The ionisation energy, band gap and electron affinity given here for 11 sheets that contain sulfur come from revPBE calculations in GPAW. Before these calculations, each structure was relaxed with PBEsol.

| crystal | ionisation energy (eV) | band gap (eV) | electron affinity (eV) |
|---|---|---|---|
| SnSO4 | 7.9 | 4.513 | 3.4 |
| PbSO4 | 7.0 | 3.952 | 3.0 |
| HfSn2S6 | 6.7 | 1.109 | 5.6 |
| ZrSnS4 | 6.5 | 0.363 | 6.1 |
| HfSnS4 | 6.4 | 0.308 | 6.1 |
| ZrHfS4 | 6.3 | 1.135 | 5.1 |
| HfS2 | 6.2 | 1.160 | 5.1 |
| BePS3 | 5.9 | 2.181 | 3.7 |
| MoS2 | 5.8 | 1.784 | 4.1 |
| HfMoSnS6 | 5.6 | 0.247 | 5.4 |
| Ga3Te2S | 5.1 | 1.762 | 3.4 |

Of these crystals, SnSO4 has the largest band gap, at 4.513 eV, and HfMoSnS6 the smallest band gap, at 0.247 eV. As a rule, the band gap is smaller where the electron affinity is larger. ZrSnS4 is an exception: its electron affinity is larger than that of HfMoSnS6 (6.1 eV against 5.4 eV), yet its band gap is larger (0.363 eV against 0.247 eV). Mean band gap: 0.792 eV for the 5 crystals that contain hafnium, 2.426 eV for the rest.